### Mean nearest-neighbour distance, minimum direct gap, surface energy and ionisation energy across films that contain arsenic

The table below lists the mean nearest-neighbour distance, minimum direct gap, surface energy and ionisation energy of 8 films that contain arsenic, all calculated with r2SCAN in VASP.

<table>
<tr><th>crystal</th><th>crystal structure</th><th>film</th><th>mean nearest-neighbour distance (Å)</th><th>minimum direct gap (eV)</th><th>surface energy (J/m²)</th><th>ionisation energy (eV)</th></tr>
<tr><td>ScAsO4(110)</td><td>I4_1/amd</td><td>7.1 Å</td><td>1.7705</td><td>4.0</td><td>0.98</td><td>8.19</td></tr>
<tr><td>Al2GaAsP2(11-20)</td><td>P3m1</td><td>7.8 Å</td><td>2.3471</td><td>1.8</td><td>0.91</td><td>5.76</td></tr>
<tr><td>Al4GaSb2As3(11-20)</td><td>R3m</td><td>4.2 Å</td><td>2.4423</td><td>2.1</td><td>0.55</td><td>5.63</td></tr>
<tr><td>RhAsTe(001)</td><td>P2_13</td><td>15.4 Å</td><td>2.5063</td><td>0.4</td><td>0.93</td><td>4.99</td></tr>
<tr><td>Al2InSb2As(010)</td><td>Cm</td><td>4.4 Å</td><td>2.5194</td><td>1.7</td><td>0.49</td><td>5.38</td></tr>
<tr><td>InAs(001)</td><td>Pa-3</td><td>3.8 Å</td><td>2.5938</td><td>2.1</td><td>0.32</td><td>5.54</td></tr>
<tr><td>AlIn2Sb2As(010)</td><td>Imm2</td><td>6.6 Å</td><td>2.6707</td><td>0.9</td><td>0.54</td><td>4.96</td></tr>
<tr><td>In3Sb2As(100)</td><td>I-4m2</td><td>6.8 Å</td><td>2.7447</td><td>0.8</td><td>0.50</td><td>4.82</td></tr>
</table>

Broadly, the crystals with a higher ionisation energy are the ones with a smaller mean nearest-neighbour distance, though there are exceptions. It doesn't hold for InAs(001) and RhAsTe(001). With 5.54 eV against 4.99 eV, InAs(001) has the higher ionisation energy of the two, yet its mean nearest-neighbour distance (2.5938 Å) is larger than that of RhAsTe(001) (2.5063 Å).